**Defect formation energy and maximum shift of a host atom for point defects in crystals that contain silicon**

GPAW 26.7.0 calculations with PBEsol give the defect formation energy and maximum shift of a host atom listed here for 18 point defects in crystals that contain silicon.

```
crystal,crystal structure,defect,defect formation energy (eV),max. shift of a host atom (Å)
SiGe2,C2/m,"Ge vacancy (site 3 of 4), cell of 35 atoms",2.60,2.11
Si5Ge3Sn2,Cm,"Si vacancy (site 1 of 5), cell of 29 atoms",2.15,1.84
SiGeO4,C222_1,"Ge interstitial, cell of 25 atoms",2.73,0.84
Li2MgSi,P-43m,"Li vacancy (site 2 of 3), cell of 31 atoms",0.74,0.78
Si6Ge3C,Cm,"H interstitial, cell of 31 atoms",-0.28,0.60
SiGe2Sn,P-4m2,"Si vacancy, cell of 31 atoms",2.11,0.46
Si2CO6,C2,"O vacancy (site 3 of 3), cell of 35 atoms",4.51,0.36
Si2GeC,P3m1,"Si-on-C antisite, cell of 36 atoms",-0.62,0.35
Si2Ge3C,P3m1,"Si-on-C antisite, cell of 24 atoms",-2.52,0.31
SiGe3,R3m,"Ge interstitial, cell of 29 atoms",3.34,0.29
TaSi4C5,P3m1,"Si-on-Ta antisite, cell of 40 atoms",-0.52,0.21
Si2GeSn,Pmm2,"Ge-on-Sn antisite (site 2 of 2), cell of 24 atoms",-0.18,0.14
Si5Ge6Sn,Cm,"Sn-on-Ge antisite (site 5 of 6), cell of 36 atoms",0.29,0.13
Si3SnO8,Cmmm,"O vacancy (next to 3 Si), cell of 23 atoms",6.19,0.12
TaSi2,P6_222,"Si vacancy, cell of 26 atoms",1.64,0.12
NbSi2,I4/mmm,"Si-on-Nb antisite, cell of 27 atoms",1.78,0.09
Ti3Co3SiGe2,P-6,"Si-on-Ge antisite (next to 6 Co and 3 Ti), cell of 27 atoms",-0.68,0.05
Mn2MoSi,Heusler,"Si vacancy, cell of 31 atoms",4.40,0.03
```

The Ge vacancy in SiGe2 has the largest maximum shift of a host atom in the table, 2.11 Å, and the Si vacancy in Mn2MoSi the smallest, 0.03 Å. In this table the maximum shift of a host atom and the defect formation energy show no clear relation. Neutral defects only. Atoms are exchanged with the pure elements.